## Calculated formation energy, shear modulus and longitudinal speed of sound of crystals of two elements

For 7 crystals of two elements, the table shows formation energy, shear modulus and longitudinal speed of sound. These are results of revTPSS calculations run in VASP.

| crystal | formation energy (eV/atom) | shear modulus (GPa) | longitudinal speed of sound (km/s) |
|---|---|---|---|
| PbTe (rock salt) | -0.387 | 25.30 | 3.1 |
| PbSe (rock salt) | -0.563 | 28.38 | 3.3 |
| PbS (rock salt) | -0.542 | 31.01 | 3.6 |
| NbMo (CsCl type) | -0.133 | 92.58 | 6.1 |
| ZrN (rock salt) | -1.870 | 154.45 | 8.0 |
| HfN (rock salt) | -1.864 | 163.85 | 6.0 |
| ScN (rock salt) | -2.012 | 165.57 | 10.0 |

- Of the crystals listed, ScN has the highest shear modulus (165.57 GPa). The lowest belongs to PbTe (25.30 GPa).
- A higher longitudinal speed of sound tends to go with a higher shear modulus, though not in every case.
- One exception: NbMo has a higher longitudinal speed of sound than HfN, 6.1 km/s against 6.0 km/s, but a lower shear modulus, 92.58 GPa against 163.85 GPa.
- NbMo (6.1 km/s) and HfN (6.0 km/s) are close in longitudinal speed of sound, yet their shear modulus values, 92.58 GPa and 163.85 GPa, differ clearly.
- PbS 31.01 GPa, PbSe 28.38 GPa, PbTe 25.30 GPa: with one element going down the group, the shear modulus decreases each time.
- Among the crystals, the 3 that contain nitrogen average 161.29 GPa in shear modulus. The others average 44.32 GPa.